**Lattice parameter a and formation energy calculated for crystals of space group Imm2 that contain phosphorus**

Below are the calculated lattice parameter a and formation energy of 7 crystals of space group Imm2 that contain phosphorus. All values come from PBE+D3(BJ) calculations in VASP 6.6.1.

| crystal | a (Å) | formation energy (eV/atom) |
|---|---|---|
| GaB7PN7 | 2.63 | −0.1991 |
| ScB7P8 | 3.29 | 0.2660 |
| InB7PN7 | 2.66 | 0.0969 |
| B7SbP8 | 3.33 | 0.4569 |
| AlB7PN7 | 2.62 | −0.2959 |
| AlB3P4 | 3.34 | 0.2478 |
| B4AsPN2 | 2.97 | 0.4420 |

In general, the lattice parameter a is larger where the formation energy is higher. B4AsPN2 and AlB3P4 run against this tendency. The formation energy is 0.4420 eV/atom for B4AsPN2 and 0.2478 eV/atom for AlB3P4, but the lattice parameter a of B4AsPN2, 2.97 Å, is smaller than that of AlB3P4, 3.34 Å. The lattice parameter a increases steadily down the group in the series AlB7PN7 2.62 Å, GaB7PN7 2.63 Å, InB7PN7 2.66 Å.